**Calculated minimum direct gap and formation energy of crystals of space group R-3m**

Listed here are 14 crystals of space group R-3m with their minimum direct gap and formation energy, calculated at the r2SCAN+D3(BJ) level using VASP 6.6.1.

| crystal | minimum direct gap (eV) | formation energy (eV/atom) |
|---|---|---|
| La2SeCl2F2 | 3.070 | -3.3976 |
| MgCl2 | 6.479 | -2.2073 |
| Zn3CdCl8 | 4.689 | -1.3558 |
| Cd2I3Cl | 2.378 | -1.0412 |
| LiSbS2 | 1.185 | -0.8196 |
| In2S3 | 1.409 | -0.7960 |
| LiSbSe2 | 0.856 | -0.7336 |
| GaSe | 1.296 | -0.6758 |
| In2Se3 | 0.699 | -0.6620 |
| LiSbTe2 | 0.994 | -0.5196 |
| Bi2Se3 | 0.623 | -0.4369 |
| Sb2Se3 | 0.148 | -0.2763 |
| Bi2Te3 | 0.679 | -0.2688 |
| Sb2TeSe2 | 0.580 | -0.1983 |

A higher formation energy usually goes with a smaller minimum direct gap in this table. The tendency does not hold for MgCl2 and La2SeCl2F2. The formation energy is -2.2073 eV/atom for MgCl2 and -3.3976 eV/atom for La2SeCl2F2, so it is higher for MgCl2, whereas the minimum direct gap of MgCl2 (6.479 eV) is larger than that of La2SeCl2F2 (3.070 eV). Of the crystals in the table, Sb2TeSe2 has the highest formation energy (-0.1983 eV/atom) and La2SeCl2F2 the lowest (-3.3976 eV/atom).